**Data brief on point defects in crystals that contain gallium: distance to the site's neighbours and substitution energy**

I ran SevenNet-l3i5 calculations in SevenNet on 11 point defects in crystals that contain gallium, and the table below collects their distance to the site's neighbours and substitution energy.

| crystal | crystal structure | defect | mean distance to neighbours (Å) | substitution energy (eV) |
|---|---|---|---|---|
| SrGa2Te4 | Cccm | Ba-doped, cell of 28 atoms | 3.610 | -0.34 |
| Ga3InO6 | Cm | F-doped, cell of 30 atoms | 2.155 | -0.20 |
| AlGa3Sb4 | Pmm2 | Sn-doped, cell of 32 atoms | 2.699 | 0.38 |
| Ga5Pd | I4/mcm | Ni-doped, cell of 24 atoms | 2.620 | 0.53 |
| MgGaNi2 | Heusler | In-doped, cell of 32 atoms | 2.608 | 0.55 |
| Ga4Sb3As | P-43m | Si-doped, cell of 32 atoms | 2.456 | 0.76 |
| Al3GaO6 | R3 | F-doped, cell of 40 atoms | 2.118 | 0.99 |
| GaCo | CsCl type | In-doped, cell of 32 atoms | 2.593 | 1.10 |
| Al2GaInO6 | R3 | Zn-doped, cell of 40 atoms | 2.153 | 2.12 |
| Ga5InN6 | Cm | C-doped, cell of 36 atoms | 2.005 | 2.62 |
| Sr2TaGaO6 | I4/m | N-doped, cell of 30 atoms | 1.936 | 4.93 |

Ba-doped SrGa2Te4 has the largest distance to the site's neighbours here (3.610 Å), while N-doped Sr2TaGaO6 has the smallest (1.936 Å). The substitution energy and the distance to the site's neighbours tend to move in opposite directions in this table.

In-doped MgGaNi2 and F-doped Ga3InO6 do not fit the tendency. With 0.55 eV against -0.20 eV, In-doped MgGaNi2 has the higher substitution energy, while its distance to the site's neighbours of 2.608 Å is larger than the 2.155 Å of F-doped Ga3InO6. The 4 crystals that contain oxygen have a mean distance to the site's neighbours of 2.091 Å. The others average 2.656 Å. All defects are neutral. Their energies refer to atoms exchanged with the pure elements.